### Results for crystals that contain gold: density and mean nearest-neighbour distance

The table lists 9 crystals that contain gold with their density and mean nearest-neighbour distance. All values were calculated with PBE in VASP.

| crystal | density (g/cm³) | mean nearest-neighbour distance (Å) |
|---|---|---|
| Sr2AgAuP2 (P-6m2) | 6.3 | 2.794 |
| AlGa4In2AuSb8 (Cm) | 5.6 | 2.712 |
| Au2BiSbS4 (Cc) | 5.2 | 2.394 |
| InCu2AuSn2 (I4mm) | 9.2 | 2.761 |
| Ca2AlAuO4 (P4/mmm) | 5.7 | 2.176 |
| Ni3Ag2AuSn2 (Pmm2) | 10.7 | 2.710 |
| In2Au3Sb (C2/m) | 11.5 | 2.921 |
| InCuAu (P3m1) | 11.4 | 2.715 |
| MgAu4Sn (F-43m) | 12.6 | 2.941 |

Among these crystals, the density of MgAu4Sn is highest, namely 12.6 g/cm³. That of Au2BiSbS4 is lowest, namely 5.2 g/cm³. A trend is visible. Crystals with a higher density mostly show a larger mean nearest-neighbour distance. Not every pair follows this. Ni3Ag2AuSn2 has a density of 10.7 g/cm³, and Sr2AgAuP2 one of 6.3 g/cm³. The mean nearest-neighbour distance of Ni3Ag2AuSn2 is smaller, however, at 2.710 Å compared with 2.794 Å. Of the crystals listed, 3 contain tin. Their mean density is 10.8 g/cm³. The mean for the remainder is 7.6 g/cm³.